**Degree of spin polarisation near the Fermi level, maximum atomic spin moment and density of states near the Fermi level of crystals of two elements**

Here are 12 crystals of two elements, each with its degree of spin polarisation near the Fermi level, maximum atomic spin moment and density of states near the Fermi level. The numbers come from calculations with SCAN, run in VASP. These calculations start from structures relaxed with PBE.

| crystal | structure | degree of spin polarisation (%) | max. spin moment of an atom (μB) | DOS within 0.2 eV of the Fermi level (states/eV per atom) |
|---|---|---|---|---|
| NiPt | R-3m | 8 | 1.1 | 0.38 |
| Mg2Co | CdI2 type | 30 | 1.7 | 0.39 |
| Fe3Si | Pm-3n | 15 | 2.6 | 0.45 |
| CoGe2 | CdI2 type | 44 | 1.0 | 0.56 |
| Fe7Co | Cmmm | 56 | 2.7 | 0.65 |
| FeNi3 | P-6m2 | 65 | 2.9 | 0.79 |
| NiCu | R-3m | 60 | 0.7 | 0.79 |
| Ni3Pd2 | R-3m | 66 | 1.1 | 0.83 |
| Fe3Pt | Cu3Au type | 79 | 3.0 | 0.96 |
| NiPd | WC type | 76 | 1.0 | 1.11 |
| Ni3Pt | Pmmm | 72 | 0.9 | 1.17 |
| Ni3Pt | Cu3Au type | 74 | 0.9 | 1.20 |

Look down the table, and a pattern appears. A higher density of states near the Fermi level generally goes with a higher degree of spin polarisation near the Fermi level. Compare Ni3Pt (Pmmm) with Fe3Pt. The density of states near the Fermi level is 1.17 states/eV per atom for Ni3Pt (Pmmm) and 0.96 states/eV per atom for Fe3Pt. The degree of spin polarisation near the Fermi level is 72 % for Ni3Pt (Pmmm) and 79 % for Fe3Pt. So Ni3Pt (Pmmm) has the higher density of states near the Fermi level but the lower degree of spin polarisation near the Fermi level. The mean density of states near the Fermi level comes to 0.53 states/eV per atom for the 3 crystals that contain cobalt. It comes to 0.85 states/eV per atom for all the others. The density of states near the Fermi level spans a range from 0.38 states/eV per atom for NiPt to 1.20 states/eV per atom for Ni3Pt (Cu3Au type).